## Computed minimum direct gaps across crystals of space group Immm

This table brings together the minimum direct gaps of 7 crystals of space group Immm. The numbers come from calculations with PBEsol in VASP. One column, the mean atomic mass, is simply worked out from the formula rather than calculated.

| crystal | minimum direct gap (eV) | mean atomic mass (u) |
|---|---|---|
| Na2NiO2 | 1.049 | 27.33 |
| K2PdSe2 | 1.281 | 68.51 |
| K2PdO2 | 1.444 | 43.32 |
| K2PdS2 | 1.608 | 49.75 |
| YAl2N3 | 1.970 | 30.82 |
| Ce2HfO6 | 2.021 | 61.64 |
| Si2SnCO8 | 2.720 | 26.24 |

Si2SnCO8 stands out with the largest minimum direct gap in the table (2.720 eV), and Na2NiO2 has the smallest minimum direct gap (1.049 eV). In this table, the mean atomic mass and the minimum direct gap show no clear relation to each other. Replacing one element by heavier members of its group gives K2PdO2 1.444 eV, K2PdS2 1.608 eV, K2PdSe2 1.281 eV, with the minimum direct gap moving up and down rather than one way.